Calculated defect formation energy and gap between filled and empty levels for sulfur vacancies

The table lists the defect formation energy and gap between filled and empty levels of 9 sulfur vacancies, all calculated with LDA in VASP 6.6.1.

| crystal | crystal structure | defect | defect formation energy (eV) | gap between filled and empty levels (eV) |
|---|---|---|---|---|
| ZrS2 | – | S vacancy, sheet, cell of 35 atoms | 0.524 | 0.0 |
| Ge2SeS | R3m | S vacancy, cell of 27 atoms | 2.553 | 0.0 |
| Pb5SeS4 | R-3m | S vacancy (site 2 of 2), cell of 29 atoms | 2.320 | 0.1 |
| Sn3Se5S | P3m1 | S vacancy, cell of 35 atoms | 1.462 | 0.3 |
| MoS2 | – | S vacancy, sheet, cell of 35 atoms | 3.252 | 1.1 |
| Mg4Se3S | R3m | S vacancy, cell of 31 atoms | 4.500 | 1.4 |
| Zn2Cd2SeS3 | Pmm2 | S vacancy (next to 2 Cd and 2 Zn), cell of 31 atoms | 3.186 | 1.6 |
| Mg2Zn3CdS6 | P3m1 | S vacancy (site 2 of 6), cell of 35 atoms | 4.176 | 1.6 |
| ZnS | zinc blende | S vacancy, cell of 31 atoms | 3.922 | 2.4 |

Averaged over the 3 crystals that contain zinc, the gap between filled and empty levels is 1.9 eV, against 0.5 eV for the others. On the whole, the defect formation energy is higher where the gap between filled and empty levels is larger. An exception is the S vacancy in Sn3Se5S: its gap between filled and empty levels is larger than that of the S vacancy in Ge2SeS (0.3 eV against 0.0 eV), yet its defect formation energy is lower (1.462 eV against 2.553 eV). The same holds for the S vacancy in ZnS relative to the S vacancy in Mg4Se3S. Its gap between filled and empty levels is larger (2.4 eV against 1.4 eV), while its defect formation energy is lower (3.922 eV against 4.500 eV).

Defect energies are for neutral defects, with atoms exchanged with the pure elements.